The values of density, mean nearest-neighbour distance and lattice parameter c shown here for 6 crystals of space group R-3m that contain mercury come from PBE+D3 calculations carried out in CP2K.

| crystal | density (g/cm³) | mean nearest-neighbour distance (Å) | c (Å) |
|---|---|---|---|
| Ba2HgB2O6 | 6.106 | 1.749 | 18.295 |
| Sr2InTlHg4 | 9.763 | 3.272 | 26.432 |
| Ba2Al2HgO6 | 5.497 | 1.963 | 18.441 |
| Ba2In2HgO6 | 6.032 | 2.165 | 18.690 |
| Ba2Ga2HgO6 | 6.016 | 2.029 | 18.553 |
| K4HgAs2 | 3.120 | 3.013 | 27.803 |

Broadly speaking, crystals whose mean nearest-neighbour distance is larger mostly have a larger lattice parameter c too. Comparing Sr2InTlHg4 and K4HgAs2 shows an exception. The mean nearest-neighbour distance is larger for Sr2InTlHg4 (3.272 Å) than for K4HgAs2 (3.013 Å). The lattice parameter c, however, is smaller for Sr2InTlHg4 (26.432 Å) than for K4HgAs2 (27.803 Å). Replacing one element by the one below it in its group gives the series Ba2Al2HgO6 18.441 Å, Ba2Ga2HgO6 18.553 Å, Ba2In2HgO6 18.690 Å, and the lattice parameter c rises each time.